Listed here are 6 chromium vacancies together with their maximum gap near the Fermi level and defect formation energy. The calculations used r2SCAN as implemented in VASP.

| crystal | crystal structure | defect | max. gap near the Fermi level (eV) | defect formation energy (eV) |
|---|---|---|---|---|
| CrGaO3 | R3c | Cr vacancy, cell of 39 atoms | 1.604 | 7.229 |
| NaCrS2 | R-3m | Cr vacancy, cell of 27 atoms | 1.301 | 5.459 |
| Cr2CdS4 | spinel | Cr vacancy, cell of 27 atoms | 0.517 | 5.537 |
| Cr2CoO4 | spinel | Cr vacancy, cell of 27 atoms | 0.491 | 5.366 |
| ZnCr2Se4 | spinel | Cr vacancy, cell of 27 atoms | 0.227 | 4.252 |
| Cr2CdSe4 | spinel | Cr vacancy, cell of 27 atoms | 0.206 | 4.420 |

As a rule, the entries with a larger maximum gap near the Fermi level are also those with a higher defect formation energy. The Cr vacancy in NaCrS2 and the Cr vacancy in Cr2CdS4 go against this: the Cr vacancy in NaCrS2 has the larger maximum gap near the Fermi level of the two (1.301 eV against 0.517 eV), yet its defect formation energy is lower, 5.459 eV against 5.537 eV. The Cr vacancy in CrGaO3 and the Cr vacancy in Cr2CdSe4 mark the two ends of the range in maximum gap near the Fermi level, with 1.604 eV and 0.206 eV. The energies assume neutral defects and atoms exchanged with the pure elements.